## Calculated maximum atomic spin moment and gap between filled and empty levels across point defects in crystals that contain indium

SIESTA was used to compute the maximum atomic spin moment and gap between filled and empty levels of 6 point defects in crystals that contain indium with PBEsol. The table collects the results. These calculations start from structures that were already relaxed with r2SCAN.

```
crystal    crystal structure                             defect  max. spin moment of an atom (μB)  gap between filled and empty levels (eV)
ScInSi2O7                 C2  Sc interstitial, cell of 34 atoms                             0.415                                     0.445
Sc2GaInO6                 R3       In vacancy, cell of 39 atoms                             0.537                                     0.284
ScInN2                    Cm   N interstitial, cell of 37 atoms                             0.372                                     0.262
In2Si2O7               Fd-3m         Ga-doped, cell of 44 atoms                             0.100                                     0.000
InCl3                      –  Zn-doped, sheet, cell of 32 atoms                             0.123                                     0.000
YSc2InN4                Pmmm   N interstitial, cell of 33 atoms                             0.357                                     0.000
```

Sort the crystals by gap between filled and empty levels, and the maximum atomic spin moment mostly climbs along with it. The Sc interstitial in ScInSi2O7 and the In vacancy in Sc2GaInO6 go against the trend. The gap between filled and empty levels is 0.445 eV for the Sc interstitial in ScInSi2O7 and 0.284 eV for the In vacancy in Sc2GaInO6. But the maximum atomic spin moment is 0.415 μB for the Sc interstitial in ScInSi2O7 and 0.537 μB for the In vacancy in Sc2GaInO6, so it is smaller for the Sc interstitial in ScInSi2O7.